We start from a table of 9 crystals that contain tungsten. The columns give the density, formation energy and mean nearest-neighbour distance, which were obtained from PBEsol calculations run in VASP 6.6.1.

```
crystal       structure  density (g/cm³)  formation energy (eV/atom)  mean nearest-neighbour distance (Å)
Al2W       antifluorite            7.125                      0.7288                               2.6207
Co5W               Pmmm           11.888                      0.0606                               2.4273
Al8NiCuW2        P4/mmm            5.641                     -0.1527                               2.5497
TiTa4WC6           P3m1           13.317                     -0.5846                               2.1951
TiWCN                Cm           10.808                     -0.7914                               2.1028
W2Te3O3            Cmmm            7.168                     -0.8427                               2.1902
TaAl2WN4           P3m1            8.649                     -0.8545                               1.9102
V5W2N7            P-6m2            9.584                     -1.1257                               2.0765
CrWO6            P4/nmm            4.965                     -1.8066                               1.7474
```

- Of all the crystals listed, Al2W has the highest formation energy, 0.7288 eV/atom, while CrWO6 has the lowest, -1.8066 eV/atom.
- As a rule, formation energy and mean nearest-neighbour distance move together in this table. A higher formation energy tends to come with a larger mean nearest-neighbour distance, though not in every case.
- A departure from this is found for Co5W and Al8NiCuW2. Although the formation energy of Co5W is higher (0.0606 eV/atom versus -0.1527 eV/atom), its mean nearest-neighbour distance is smaller (2.4273 Å versus 2.5497 Å).
- The 3 crystals that contain aluminium have a mean formation energy of -0.0928 eV/atom. For the others, the mean is -0.8484 eV/atom.